For 12 crystals that contain lead, the basal-plane thermal expansion coefficient at 300 K, transverse speed of sound, elastic constant C12 and elastic constant C44 given here were calculated with PET-OMAD-S, using UPET 0.3.1.

| crystal | basal-plane thermal expansion coefficient at 300 K (×10⁻⁶/K) | transverse speed of sound (km/s) | C12 (GPa) | C44 (GPa) |
|---|---|---|---|---|
| MgPb2S3 (P-3m1) | 46.17 | 2.42 | 37.5 | 50.98 |
| PtPb (NiAs type) | 27.94 | 1.20 | 91.9 | 33.10 |
| Ni3Pb2S2 (R-3m) | -0.48 | 1.64 | 55.1 | 33.95 |
| SnPb2SeS2 (P-3m1) | 17.35 | 1.86 | 29.7 | 46.02 |
| Pb3Te2S (P-3m1) | -23.63 | 1.53 | 24.4 | 39.60 |
| SnPb2S3 (P-3m1) | 31.09 | 1.91 | 27.7 | 46.39 |
| SnPb2Se3 (P-3m1) | 25.76 | 1.70 | 24.7 | 41.66 |
| CdPb2SeS2 (P-3m1) | -2.96 | 1.73 | 46.0 | 32.47 |
| MgPb2SeS2 (P-3m1) | 21.94 | 2.10 | 36.2 | 44.20 |
| Pb3TeSe2 (P-3m1) | 27.97 | 1.70 | 23.7 | 43.12 |
| CdPb2Se3 (P-3m1) | 3.57 | 1.60 | 40.0 | 29.11 |
| PbSnS2 (R-3m) | 31.29 | 1.98 | 28.3 | 47.23 |

At 46.17 ×10⁻⁶/K, the basal-plane thermal expansion coefficient at 300 K of MgPb2S3 is the largest listed here. The smallest value, -23.63 ×10⁻⁶/K, is that of Pb3Te2S. The elastic constant C44 and the basal-plane thermal expansion coefficient at 300 K tend to rise together: a higher elastic constant C44 usually comes with a larger basal-plane thermal expansion coefficient at 300 K. SnPb2SeS2 goes against this trend. Its elastic constant C44 is higher than that of PtPb, 46.02 GPa against 33.10 GPa. Yet its basal-plane thermal expansion coefficient at 300 K is smaller, 17.35 ×10⁻⁶/K against 27.94 ×10⁻⁶/K.